Substitution energy and gap between filled and empty levels of nitrogen-doped crystals

Using GPAW with r2SCAN, we calculated the substitution energy and gap between filled and empty levels of 10 nitrogen-doped crystals. The table summarises these values.

<table>
<tr><th>crystal</th><th>crystal structure</th><th>defect</th><th>substitution energy (eV)</th><th>gap between filled and empty levels (eV)</th></tr>
<tr><td>Zr3TiO8</td><td>I-42m</td><td>N-doped, cell of 24 atoms</td><td>5.159</td><td>1.9</td></tr>
<tr><td>SiO2</td><td>P3_221</td><td>N-doped, cell of 27 atoms</td><td>5.216</td><td>1.8</td></tr>
<tr><td>GeSn3O8</td><td>Pmmm</td><td>N-doped, cell of 24 atoms</td><td>4.755</td><td>1.5</td></tr>
<tr><td>TaNbO5</td><td>Pm</td><td>N-doped, cell of 28 atoms</td><td>5.290</td><td>1.3</td></tr>
<tr><td>Sn2SeS3</td><td>Imm2</td><td>N-doped, cell of 24 atoms</td><td>2.821</td><td>0.9</td></tr>
<tr><td>Na2MoO4</td><td>spinel</td><td>N-doped, cell of 28 atoms</td><td>5.234</td><td>0.9</td></tr>
<tr><td>SiSn5C6</td><td>P31m</td><td>N-doped, cell of 36 atoms</td><td>0.132</td><td>0.0</td></tr>
<tr><td>SiC</td><td>zinc blende</td><td>N-doped, cell of 54 atoms</td><td>-0.343</td><td>0.0</td></tr>
<tr><td>Ag2O</td><td>Pn-3m</td><td>N-doped, cell of 24 atoms</td><td>3.132</td><td>0.0</td></tr>
<tr><td>Y3C2I</td><td>P-3m1</td><td>N-doped, cell of 24 atoms</td><td>-2.437</td><td>0.0</td></tr>
</table>

There is a general tendency for the gap between filled and empty levels to be larger in crystals whose substitution energy is higher. An exception appears with N-doped TaNbO5 and N-doped Zr3TiO8. The gap between filled and empty levels of N-doped TaNbO5 is smaller (1.3 eV, against 1.9 eV for N-doped Zr3TiO8), even though N-doped TaNbO5 has the higher substitution energy (5.290 eV, against 5.159 eV). N-doped Zr3TiO8 and N-doped Na2MoO4 have nearly the same substitution energy (5.159 eV and 5.234 eV), yet their values of gap between filled and empty levels differ clearly: 1.9 eV against 0.9 eV. The defect energies are for neutral defects, with atoms exchanged with the pure elements.